# Table of minimum direct gap and effective electron mass: crystals of space group R3m

For 12 crystals of space group R3m I calculated the minimum direct gap and effective electron mass with PBE+D3(BJ), using Quantum ESPRESSO 7.5. The results are in the table. The mean atomic mass needs no calculation beyond the formula itself.

| crystal | minimum direct gap (eV) | electron mass (mₑ) | mean atomic mass (u) |
|---|---|---|---|
| RbNaI2O8 | 2.43 | 0.878 | 40.9 |
| LuTlAsCl | 2.34 | 0.738 | 122.4 |
| RbNaBr2O8 | 2.23 | 0.707 | 33.0 |
| LiBiNF | 1.74 | 0.662 | 62.2 |
| RbNaCl2O8 | 4.53 | 0.644 | 25.6 |
| LiPNF | 2.15 | 0.574 | 17.7 |
| LuAgNF | 0.96 | 0.443 | 79.0 |
| InBSbP | 0.65 | 0.323 | 69.6 |
| AlGaO3 | 1.98 | 0.305 | 28.9 |
| Ga3P3H2 | 1.47 | 0.206 | 38.0 |
| Mg2SbI | 0.37 | 0.176 | 74.3 |
| In8TeSe6S | 0.32 | 0.074 | 97.0 |

Of all entries, RbNaI2O8 comes out with the largest effective electron mass (0.878 mₑ). The smallest effective electron mass is that of In8TeSe6S, at 0.074 mₑ. Sorting by minimum direct gap roughly sorts by effective electron mass too, since larger minimum direct gaps tend to come with larger effective electron masses. An exception is RbNaCl2O8: its minimum direct gap is larger than that of LuTlAsCl (4.53 eV against 2.34 eV), yet its effective electron mass is smaller (0.644 mₑ against 0.738 mₑ). I find a steady increase in effective electron mass when one element moves down its group: RbNaCl2O8 0.644 mₑ, RbNaBr2O8 0.707 mₑ, RbNaI2O8 0.878 mₑ. Averaged over the 3 crystals that contain sodium, the effective electron mass is 0.743 mₑ. For the rest it is 0.389 mₑ.